**Ionisation energy, band gap and electron affinity of films that contain gallium**

This table covers 18 films that contain gallium and gives ionisation energy, band gap and electron affinity for each. The values come from r2SCAN+D3(BJ) calculations run in GPAW 26.7.0. All crystal structures had been relaxed with PBEsol before these calculations.

| crystal | crystal structure | film | ionisation energy (eV) | band gap (eV) | electron affinity (eV) |
|---|---|---|---|---|---|
| GaInAsN(11-20) | P3m1 | 7.2 Å | 4.8 | 0.4 | 4.45 |
| Al2Ga2In2Sb3As3(100) | – | 8 Å, Sb at the surface | 4.5 | 0.6 | 3.97 |
| GaSb(110) | zinc blende | 13.0 Å | 4.7 | 0.7 | 4.03 |
| Al2GaAs3(100) | I-4m2 | 10.1 Å | 5.5 | 1.1 | 4.43 |
| Ga2InAs2P(100) | I-4m2 | 8.1 Å | 5.1 | 1.1 | 4.00 |
| AlGaInAs3(100) | – | 8 Å, As at the surface | 5.3 | 1.3 | 4.01 |
| Ga3As2P(100) | I-4m2 | 7.9 Å | 5.3 | 1.3 | 4.02 |
| GaInP2(100) | Pmn2_1 | 10.0 Å | 5.5 | 1.3 | 4.15 |
| Ga5As3P2(100) | Imm2 | 7.9 Å | 5.4 | 1.4 | 4.03 |
| Al2Ga2In2As3P3(100) | – | 8 Å, P at the surface | 5.5 | 1.4 | 4.10 |
| GaIn2AsP2(100) | Imm2 | 8.2 Å | 5.3 | 1.4 | 3.90 |
| Ga3InN4(010) | Cm | 8.2 Å | 5.8 | 1.5 | 4.27 |
| GaP(10-10) | wurtzite | 6.6 Å | 5.6 | 1.7 | 3.80 |
| AlGaInN3(100) | P2_1 | 9.8 Å | 5.6 | 1.8 | 3.83 |
| GaIn2P3(100) | I-4m2 | 4.0 Å | 5.5 | 1.8 | 3.73 |
| AlGa4As5(100) | Imm2 | 4.0 Å | 5.6 | 2.0 | 3.62 |
| GaAgTe2(110) | I-42d | 4.5 Å | 5.8 | 2.1 | 3.66 |
| Al2GaAs2P(11-20) | P3m1 | 4.0 Å | 5.9 | 2.2 | 3.66 |

Where the electron affinity is larger, the band gap is mostly smaller. Exceptions exist. Take Ga3InN4(010): its electron affinity, 4.27 eV, is larger than that of Al2Ga2In2Sb3As3(100), 3.97 eV. Yet its band gap, 1.5 eV, is larger than that of Al2Ga2In2Sb3As3(100), 0.6 eV.

Averaged over the 3 crystals that contain nitrogen, the electron affinity is 4.18 eV. Over all other crystals it is 3.94 eV. The largest electron affinity belongs to GaInAsN(11-20) (4.45 eV), and the smallest electron affinity to AlGa4As5(100) (3.62 eV).